Band gap, electron affinity and ionisation energy of films that contain fluorine

This table records the band gap, electron affinity and ionisation energy obtained for 9 films that contain fluorine. All values were calculated with LAK in VASP 6.6.1. Before these calculations, the structures had been relaxed with PBEsol.

\begin{tabular}{lrrrrr}
\hline
crystal & crystal structure & film & band gap (eV) & electron affinity (eV) & ionisation energy (eV) \\
\hline
BaIF(100) & P4/nmm & 13.8 Å & 4.308 & 1.11 & 5.4 \\
CsHClF(010) & Ima2 & 10.3 Å & 5.555 & 1.50 & 7.1 \\
RbSrCO3F(11-20) & – & 8 Å, O at the surface & 4.049 & 1.60 & 5.7 \\
Li4NF(001) & I4\_1/a & 9.8 Å & 0.939 & 1.63 & 2.6 \\
Li2ZrF6(10-10) & P-31m & 8.6 Å & 7.556 & 1.81 & 9.4 \\
Rb3Sr3C3S2O7F3(11-20) & – & 8 Å, S at the surface & 3.484 & 2.08 & 5.6 \\
PbF2(010) & Pnma & 3.9 Å & 5.018 & 2.11 & 7.1 \\
Rb3Sr3Se2C3O7F3(11-20) & – & 8 Å, Se at the surface & 3.049 & 2.22 & 5.3 \\
SnF2(111) & fluorite & 16.7 Å & 3.416 & 2.31 & 5.7 \\
\hline
\end{tabular}

The highest ionisation energy was found for Li2ZrF6(10-10), at 9.4 eV. The lowest ionisation energy belonged to Li4NF(001), at 2.6 eV. Crystals with a higher ionisation energy mostly had a larger band gap as well. One exception was SnF2(111): its ionisation energy was higher than that of BaIF(100) (5.7 eV against 5.4 eV), yet its band gap was smaller (3.416 eV against 4.308 eV).